Calculations with PBEsol in the unnamed plane-wave code gave the lattice parameter a, maximum zone-centre phonon frequency without LO shift and density of 6 crystals of space group I4/m that contain tungsten, which are listed here.

| crystal | a (Å) | max. phonon at Γ, no LO shift (cm⁻¹) | density (g/cm³) |
|---|---|---|---|
| Cu4W | 5.64 | 249.97 | 11.86 |
| Au4W | 6.35 | 152.08 | 19.44 |
| Ca2ZnWO6 | 5.44 | 843.26 | 6.08 |
| Pd4W | 6.17 | 226.26 | 13.93 |
| Ru4W | 6.04 | 211.90 | 14.11 |
| Sr2ZnWO6 | 5.55 | 828.96 | 7.00 |

Ca2ZnWO6 shows the highest maximum zone-centre phonon frequency without LO shift, 843.26 cm⁻¹, while Au4W shows the lowest maximum zone-centre phonon frequency without LO shift, 152.08 cm⁻¹. Arranging the table by ascending maximum zone-centre phonon frequency without LO shift arranges it by descending density, with no crystal out of place.